# Tabulated maximum gap near the Fermi level and change in volume per atom of hydrogen-doped crystals

This table collects the maximum gap near the Fermi level and change in volume per atom of 11 hydrogen-doped crystals. Each value was calculated in VASP with r2SCAN.

```
crystal    crystal structure                     defect  max. gap near the Fermi level (eV)  change in volume (%)
Rb2SiF6                Fm-3m  H-doped, cell of 36 atoms                               7.020                 -0.16
BaIF                  P4/nmm  H-doped, cell of 24 atoms                               4.313                 -0.03
LiF                rock salt  H-doped, cell of 54 atoms                               8.306                  0.08
SrTiO3      cubic perovskite  H-doped, cell of 40 atoms                               2.426                  0.17
SrO                rock salt  H-doped, cell of 32 atoms                               3.717                  0.30
Ba5Ta4O15              P-3m1  H-doped, cell of 24 atoms                               3.106                  0.33
Mg2ZnO3               I4/mmm  H-doped, cell of 30 atoms                               3.845                  1.52
MgZnO2                    Pm  H-doped, cell of 32 atoms                               2.721                  1.67
MgZn2O3                 P3m1  H-doped, cell of 24 atoms                               1.999                  2.12
GeO2                    Pbcn  H-doped, cell of 24 atoms                               2.686                  2.38
SiO2                  P3_221  H-doped, cell of 27 atoms                               2.896                  5.04
```

- Crystals with a larger maximum gap near the Fermi level tend to have a smaller change in volume per atom.
- One counterexample is H-doped Mg2ZnO3, whose maximum gap near the Fermi level of 3.845 eV is larger than that of H-doped SrTiO3 (2.426 eV). Its change in volume per atom of 1.52 % is nevertheless larger than the 0.17 % found for H-doped SrTiO3.
- Likewise, H-doped SiO2 has a larger maximum gap near the Fermi level than H-doped MgZn2O3 (2.896 eV versus 1.999 eV), while its change in volume per atom is larger, at 5.04 % against 2.12 %.
- With 8.306 eV, the maximum gap near the Fermi level of H-doped LiF is the largest in the table. That of H-doped MgZn2O3, 1.999 eV, is the smallest.